**Results for crystals of two elements: Poisson's ratio, elastic constant C12, volume per atom and elastic constant C11**

This step of the workflow collects the Poisson's ratio, elastic constant C12, volume per atom and elastic constant C11 of 10 crystals of two elements, each calculated with MACE-MPA-0+D3(BJ) using MACE 0.3.16.

\begin{tabular}{lrrrrr}
\hline
crystal & structure & Poisson's ratio & C12 (GPa) & volume per atom (Å³) & C11 (GPa) \\
\hline
TiO2 & rutile & 0.293 & 189.51 & 10.477 & 251.8 \\
InN & wurtzite & 0.313 & 97.36 & 15.811 & 196.4 \\
AgH & wurtzite & 0.376 & 81.94 & 10.948 & 135.3 \\
AlAs & zinc blende & 0.329 & 76.88 & 22.763 & 119.9 \\
AlSe & R3m & 0.270 & 32.72 & 24.531 & 92.0 \\
Bi2Se3 & R-3m & 0.314 & 30.00 & 28.286 & 74.1 \\
GeO2 & P3\_121 & 0.250 & 27.39 & 13.772 & 70.2 \\
InSe & R3m & 0.271 & 25.35 & 30.186 & 66.2 \\
CaS & rock salt & 0.222 & 20.53 & 22.487 & 139.4 \\
TiO2 & P3\_121 & 0.175 & 6.62 & 18.659 & 35.7 \\
\hline
\end{tabular}

The two ends of the elastic constant C12 column are TiO2 (rutile), whose value of 189.51 GPa is the highest, and TiO2 (P3_121), whose value of 6.62 GPa is the lowest. Across most of the table, the crystals with a higher elastic constant C11 are also the ones with a higher elastic constant C12. This does not hold for CaS and AlSe. Although CaS has the higher elastic constant C11 of the two (139.4 GPa against 92.0 GPa), its elastic constant C12 is lower, at 20.53 GPa against 32.72 GPa.